We calculated the Fermi velocity and density of states near the Fermi level of 7 crystals of space group P4/mmm with PW91 in ABINIT 10.8.3. The table reports the results. The structures used here come from an earlier relaxation with PBE. Unlike the other columns, the mean atomic mass requires no calculation beyond the formula.

```
crystal  mean Fermi velocity (×10⁵ m/s)  DOS within 0.2 eV of the Fermi level (states/eV per atom)  mean atomic mass (u)
TiTa                               3.56                                                       1.56                   114
HfTa                               4.36                                                       1.39                   180
ScTa                               3.30                                                       1.27                   113
TaNb                               5.52                                                       1.23                   137
TiW                                3.91                                                       1.20                   116
FeNi                               4.59                                                       0.62                    57
Al2CoCu                            5.67                                                       0.38                    44
```

The Fermi velocity ranges from 3.30 ×10⁵ m/s for ScTa to 5.67 ×10⁵ m/s for Al2CoCu. On the whole, the crystals with the higher density of states near the Fermi level are those with the lower Fermi velocity. One exception is TiTa. Its density of states near the Fermi level of 1.56 states/eV per atom exceeds the 1.27 states/eV per atom of ScTa, but its Fermi velocity (3.56 ×10⁵ m/s) is higher than that of ScTa (3.30 ×10⁵ m/s).